The following table covers 7 point defects in crystals that contain antimony. It shows their calculated gap between filled and empty levels and maximum shift of a host atom, obtained with PBEsol in SIESTA.

```
crystal,crystal structure,defect,gap between filled and empty levels (eV),max. shift of a host atom (Å)
BiSbAs2O10,P-1,"Sb-on-As antisite, cell of 28 atoms",0.881,0.22
In5SbP4,I-4,"Sb interstitial, cell of 31 atoms",0.000,1.56
AlGaIn2Sb4,P-4m2,"Sb-on-Ga antisite, cell of 32 atoms",0.000,0.24
BiSbS3,C2,"Sb-on-Bi antisite, cell of 30 atoms",0.786,0.40
BiSbTe2Se,–,"Bi-on-Se antisite, sheet, cell of 20 atoms",0.000,0.18
SbP,–,"Sb vacancy, sheet, cell of 31 atoms",0.000,0.64
Sb2S3,–,"Sb-on-S antisite (3-fold site), sheet, cell of 30 atoms",0.000,0.14
```

Knowing the gap between filled and empty levels of a crystal here tells us little about its maximum shift of a host atom. The two are not clearly related. For the maximum shift of a host atom, the two ends of the range are the Sb interstitial in In5SbP4 and the Sb-on-S antisite in Sb2S3. The Sb interstitial in In5SbP4 sits at the top with 1.56 Å, and the Sb-on-S antisite in Sb2S3 sits at the bottom with 0.14 Å.